**Net spin moment per atom and formation energy for crystals of space group P4/mmm**

The table below gives calculated net spin moment per atom and formation energy for 7 crystals of space group P4/mmm, obtained with PBE as implemented in GPAW 26.7.0.

```
crystal    net moment per atom (μB)  formation energy (eV/atom)
Ba2MnCrO6                     0.500                      −2.176
SrFeNO2                       0.435                      −1.151
Al2CoRh                       0.062                      −0.808
FeCuPt2                       1.015                      −0.171
MnCoNi6                       1.130                      −0.044
Fe13Co3                       2.303                      −0.034
Mn3Fe13                       1.917                       0.050
```

Mn3Fe13 has the highest formation energy of all entries, at 0.050 eV/atom. At the other end is Ba2MnCrO6, with −2.176 eV/atom. Sorting the table by net spin moment per atom shows that the formation energy is mostly higher where the net spin moment per atom is larger, though not in every case. Ba2MnCrO6 and Al2CoRh go against this tendency. The net spin moment per atom of Ba2MnCrO6 is larger (0.500 μB compared with 0.062 μB), but its formation energy, at −2.176 eV/atom, is lower than the −0.808 eV/atom of Al2CoRh.